### Computed density and volume per atom of crystals that contain hydrogen

Calculations with r2SCAN in VASP 6.6.1 provided the density and volume per atom of the 12 crystals that contain hydrogen collected in the following table. The mean atomic mass follows from the formula of each compound and is included for reference, not as a calculated result.

```
crystal,structure,density (g/cm³),mean atomic mass (u),volume per atom (Å³)
B5H9,I4mm,0.8,4.5,10.0
PbHNO4,P1,5.0,40.9,13.6
BaH2,Pnma,4.1,46.4,18.8
ZrH2,fluorite,5.6,31.1,9.2
SrHI,P4/nmm,4.5,71.8,26.7
AlH3,Fd-3m,1.1,7.5,11.3
LaH3O3,P6_3/m,4.4,27.1,10.2
H5ClO2,P2_1/c,1.6,9.1,9.7
KB3H8,Cmcm,1.1,6.6,9.7
Sb2H,R-3m,5.9,81.5,22.9
ZrH,P4_2/mmc,5.8,46.1,13.1
LiH,rock salt,0.8,4.0,8.0
```

The table shows a tendency for the volume per atom to increase along with the mean atomic mass, such that crystals with a higher mean atomic mass mostly have a larger volume per atom. ZrH2 and B5H9 do not follow the tendency. The mean atomic mass is 31.1 u for ZrH2 and 4.5 u for B5H9, so higher for ZrH2, while the volume per atom of ZrH2 (9.2 Å³) is smaller than that of B5H9 (10.0 Å³).